Using Quantum ESPRESSO 7.5, LDA calculations were carried out for 12 crystals of space group R-3m that contain selenium. The table holds their calculated minimum direct gaps. The crystal structures had been relaxed with PBEsol before these calculations. No calculation was needed for the mean atomic mass, which followed from the formula.

```
crystal,minimum direct gap (eV),mean atomic mass (u)
Pb2SeS,0.15,131
Pb2TeSe,0.39,155
CdPbSe2,0.62,119
MgPbSe2,0.77,97
ScTlSe2,0.89,102
YTlSe2,1.69,113
SrMgSe2,2.12,67
RbLaSe2,2.41,96
KLaSe2,2.45,84
LiYSe2,2.54,63
NaLaSe2,2.54,80
NaYSe2,2.63,67
```

Across the table, the minimum direct gap ranged from 0.15 eV for Pb2SeS to 2.63 eV for NaYSe2. The mean atomic mass mostly fell as the minimum direct gap rose across the table. An exception appeared between YTlSe2 and MgPbSe2. The minimum direct gap was 1.69 eV for YTlSe2 and 0.77 eV for MgPbSe2, but the mean atomic mass was 113 u and 97 u, so the mean atomic mass of YTlSe2 was higher. Averaged over the 4 crystals that contain lead, the minimum direct gap was 0.48 eV, against 2.16 eV for the rest. The series NaLaSe2 2.54 eV, KLaSe2 2.45 eV, RbLaSe2 2.41 eV differed in one element only, taken down a group, and the minimum direct gap dropped at each step.